# Notes on maximum zone-centre phonon frequency without LO shift and estimated Vickers hardness in crystals that contain indium

Calculated maximum zone-centre phonon frequency without LO shift and estimated Vickers hardness for 19 crystals that contain indium (PET-MAD-S 1.6, UPET).

| crystal | max. phonon at Γ, no LO shift (cm⁻¹) | estimated Vickers hardness (GPa) |
|---|---|---|
| Ga2InSb3 (Imm2) | 212.90 | 4 |
| Ga2In4Sb3As3 (Cm) | 226.76 | 4 |
| GaIn5SbAs5 (P3m1) | 246.02 | 4 |
| Ga5InSb4As2 (P3m1) | 256.18 | 5 |
| In3SbAsP (Imm2) | 287.90 | 4 |
| InAlSb2 (R3m) | 307.83 | 3 |
| In4SbAs2P (R3m) | 308.38 | 4 |
| AlIn2Sb2P (I-4m2) | 321.70 | 4 |
| InP (wurtzite) | 322.12 | 4 |
| AlIn2Sb2P (P3m1) | 345.96 | 4 |
| GaIn2P3 (Imm2) | 357.90 | 6 |
| Al5InAs6 (Pmm2) | 378.73 | 6 |
| Al3In3Sb4P2 (P3m1) | 419.48 | 4 |
| AlIn2As2N (I-4m2) | 438.71 | 6 |
| Al2Ga2InP5 (R3m) | 469.80 | 7 |
| Ga4InAs4N (R3m) | 576.26 | 6 |
| AlIn4As3N2 (C2) | 604.49 | 6 |
| InB3As4 (P-43m) | 606.95 | 10 |
| InBSbP (R3m) | 686.71 | 7 |

There is a general tendency here for a higher estimated Vickers hardness to go with a higher maximum zone-centre phonon frequency without LO shift. Ga2InSb3 goes against this: its estimated Vickers hardness is higher than that of InAlSb2 (4 GPa against 3 GPa), yet its maximum zone-centre phonon frequency without LO shift of 212.90 cm⁻¹ is lower than the 307.83 cm⁻¹ of InAlSb2.